### Mean nearest-neighbour distance and band gap of crystals that contain lutetium

Calculated mean nearest-neighbour distance and band gap of 12 crystals that contain lutetium. Method PBE, program SIESTA. Not all crystals listed here are necessarily possible to make. Some exist only on paper, and calculations like these do not settle the question.

```
crystal                mean nearest-neighbour distance (Å)  band gap (eV)
LuIr3B2 (P6/mmm)                                     2.370            0.0
LuPd3 (Cu3Au type)                                   2.889            0.0
LuCo3B2 (P6/mmm)                                     2.208            0.0
LuBr2 (fluorite)                                     2.989            0.0
LuYAuOs (F-43m)                                      2.992            0.0
LuNiSb (half-Heusler)                                2.720            0.2
LuCuBrN (P3m1)                                       2.164            1.7
Lu2Ge2O7 (Fd-3m)                                     2.005            2.6
LuVO4 (I4_1/amd)                                     1.815            2.8
La2LuAl3O9 (Cmmm)                                    2.036            3.3
LuSc2AlO6 (R3)                                       2.013            4.3
LuYSi2O7 (C2)                                        1.757            4.7
```

Mostly, a crystal with a larger mean nearest-neighbour distance has a smaller band gap. An exception is LuNiSb: its mean nearest-neighbour distance is larger than that of LuCo3B2 (2.720 Å against 2.208 Å), yet its band gap is larger (0.2 eV against 0.0 eV). LuYAuOs has the largest mean nearest-neighbour distance (2.992 Å), and LuYSi2O7 has the smallest mean nearest-neighbour distance (1.757 Å).